Table of Debye temperature and density for crystals that contain thallium

Listed below are 10 crystals that contain thallium with their Debye temperature and density. All values were calculated with PBEsol in VASP 6.6.1.

```
crystal            structure  elastic Debye temperature (K)  density (g/cm³)
Sc3TlB                 Pm-3m                            381            5.839
LiTlC           half-Heusler                            347            8.843
TlBiO3      cubic perovskite                            318           10.016
AlTlAsP                 P3m1                            259            5.628
InTlS2                  R-3m                            224            6.791
TlCuSe2                P-4m2                            186            7.014
NaGa2TlTe4              I422                            170            6.392
TlCuTe2                P-4m2                            162            7.069
SrTl               CsCl type                            159            7.441
KTlI2                  P-3m1                            103            4.884
```

The Debye temperature is highest for Sc3TlB (381 K) and lowest for KTlI2 (103 K). Within this table, the density gives no clear indication of the Debye temperature.